Calculated volume per atom and band gap, crystals that contain zirconium

For 11 crystals that contain zirconium, the volume per atom and band gap were calculated with r2SCAN using the unnamed code. The results are tabulated below.

```
crystal             volume per atom (Å³)  band gap (eV)
Zr4C3N (Pm-3m)                     12.81           0.00
Ca2Zr2S3O3 (Fmm2)                  18.03           1.77
ZrTi2N (Cmmm)                      15.14           0.00
Zr2TiSnO8 (Pmma)                   12.10           2.37
Ba2ZrTiSe6 (Fm-3m)                 27.38           0.00
Zr2N (Pnnm)                        16.14           0.00
ZrTiN2 (R-3m)                      10.79           0.00
ThZrTiO6 (Cm)                      13.82           3.69
ZrTiN2 (C2)                        10.86           0.00
Sc2ZrN3 (P-3m1)                    11.59           0.00
Zr3O (P6_322)                      17.96           0.00
```

The volume per atom was largest for Ba2ZrTiSe6 (27.38 Å³) and smallest for ZrTiN2 (R-3m) (10.79 Å³). Comparing the band gap with the volume per atom gave no clear pattern for this set. The 6 crystals that contain nitrogen had a mean volume per atom of 12.89 Å³. The others had a mean of 17.86 Å³.

The calculations left open whether each of these crystals can be made. Some were only ever described on paper.